**Values of surface energy and mean nearest-neighbour distance for films that contain selenium**

In the following table, 8 films that contain selenium are compared by their surface energy and mean nearest-neighbour distance, as calculated with PET-MAD-S 1.6 in UPET.

```
crystal           crystal structure    film  surface energy (J/m²)  mean nearest-neighbour distance (Å)
Hg2TeSe(11-20)                 P3m1   9.1 Å                  0.146                               2.6669
ZnHg2Te2Se(100)                Imm2   8.8 Å                  0.208                               2.6225
PdSe2(100)                     Pbca   9.5 Å                  0.249                               2.4560
Zn5Te4Se(11-20)                 R3m   4.2 Å                  0.291                               2.5150
Sc2GeTe2Se2(010)               Imm2   8.7 Å                  0.292                               2.6724
ZnCdSe2(11-20)                 P3m1  10.3 Å                  0.307                               2.4726
Zn4TeSe2S(11-20)               P3m1   8.2 Å                  0.309                               2.3822
Cu2GeSe3(010)                    Cc   6.0 Å                  0.372                               2.3563
```

As a rule, though with some exceptions, the mean nearest-neighbour distance is smaller for crystals whose surface energy is higher. Compared with ZnHg2Te2Se(100), Sc2GeTe2Se2(010) has a higher surface energy (0.292 J/m² versus 0.208 J/m²) but a larger mean nearest-neighbour distance (2.6724 Å versus 2.6225 Å), contrary to the general pattern. At 2.6724 Å, Sc2GeTe2Se2(010) has the largest mean nearest-neighbour distance in the table, and Cu2GeSe3(010), at 2.3563 Å, has the smallest.